**Table of crystals of space group Cmmm with density of states near the Fermi level and formation energy**

The numbers below are calculated, not measured: density of states near the Fermi level and formation energy for 7 crystals of space group Cmmm, obtained with PBE in SIESTA 5.4.2. Only the mean atomic mass is not a result of the calculations, since it is just the formula weight divided by the number of atoms.

```
crystal   DOS within 0.2 eV of the Fermi level (states/eV per atom)  formation energy (eV/atom)  mean atomic mass (u)
PtRhO4                                                         0.72                      -0.669                    60
LaNiHgSi                                                       0.68                      -0.551                   107
NbWSi4                                                         0.26                      -0.409                    65
Ni5Ge3                                                         0.61                      -0.187                    64
WSiGe                                                          0.19                      -0.067                    95
TaW4Mo3                                                        0.46                      -0.034                   151
TaV                                                            1.71                       0.086                   116
```

In this table I can't see any clear relation between density of states near the Fermi level and formation energy. The density of states near the Fermi level ranges from 0.19 states/eV per atom for WSiGe up to 1.71 states/eV per atom for TaV.